## Volume per atom, density and formation energy across crystals that contain indium

Here are 16 crystals that contain indium. Their volume per atom, density and formation energy were calculated with PET-OMat-S in UPET. Mean atomic masses are from the formulas, not from the runs. Calculations like these don't show whether all of these crystals can be made, and some exist only on paper.

| crystal | structure | mean atomic mass (u) | volume per atom (Å³) | density (g/cm³) | formation energy (eV/atom) |
|---|---|---|---|---|---|
| Y2InN3 | C2/c | 56 | 14.241 | 6.503 | -1.10 |
| YSc2In3N6 | Cm | 51 | 12.839 | 6.546 | -0.79 |
| LaIn | I4/mmm | 127 | 30.671 | 6.868 | -0.53 |
| CuInS2 | I-42d | 61 | 21.727 | 4.633 | -0.49 |
| YGaInN3 | Imm2 | 53 | 12.638 | 6.909 | -0.46 |
| Al4GaInAs6 | C222 | 62 | 24.490 | 4.193 | -0.41 |
| Al3Ga4InAs8 | Pm | 67 | 24.393 | 4.570 | -0.37 |
| AlGaIn2P4 | Cm | 56 | 23.508 | 3.975 | -0.36 |
| Ga5InAs3P3 | P31m | 65 | 23.192 | 4.661 | -0.32 |
| AlGa2In3As6 | C2 | 80 | 26.578 | 5.000 | -0.29 |
| Ga3InSb4 | I-42m | 101 | 31.556 | 5.335 | -0.12 |
| AlIn6As5N2 | Cm | 80 | 24.155 | 5.492 | -0.10 |
| In4AuSb5 | R3m | 127 | 35.040 | 5.995 | -0.05 |
| InCuSn | half-Heusler | 99 | 21.996 | 7.476 | -0.01 |
| AlIn5Ni2 | P2/m | 90 | 20.943 | 7.121 | 0.09 |
| In2CoCu | Heusler | 88 | 16.083 | 9.089 | 0.15 |

In4AuSb5 has the largest volume per atom (35.040 Å³), YGaInN3 the smallest (12.638 Å³). Where the mean atomic mass is higher, the volume per atom is mostly larger as well. AlIn5Ni2 and Al4GaInAs6 go against this: AlIn5Ni2 has the higher mean atomic mass (90 u vs 62 u), yet its volume per atom is smaller (20.943 Å³ vs 24.490 Å³).